Calculated minimum direct gaps of crystals that contain hydrogen

Calculations with non-SCC DFTB+LJ in DFTB+ gave the minimum direct gaps of the 6 crystals that contain hydrogen in this table. A separate method, r2SCAN+D3(BJ), was used to relax the structures first. The mean atomic mass needs no calculation of the crystal. The formula gives it.

| crystal | structure | mean atomic mass (u) | minimum direct gap (eV) |
|---|---|---|---|
| HC | Pbca | 6.51 | 5.5 |
| H4C8N | P-1 | 8.78 | 2.1 |
| H9C14NO | P2_1/c | 8.29 | 1.1 |
| H11C19 | P2_1/c | 7.98 | 1.7 |
| H25C23NO4 | P-1 | 7.16 | 2.3 |
| H5C7 | P2_1 | 7.43 | 3.4 |

As a tendency, the mean atomic mass is lower where the minimum direct gap is larger. The tendency does not hold for H4C8N against H9C14NO. With a minimum direct gap of 2.1 eV against 1.1 eV, H4C8N still has a mean atomic mass of 8.78 u, which is higher than the 8.29 u of H9C14NO. The largest minimum direct gap belongs to HC, at 5.5 eV, and the smallest minimum direct gap to H9C14NO, at 1.1 eV. The mean minimum direct gap is 1.8 eV among the 3 crystals that contain nitrogen and 3.5 eV among the rest.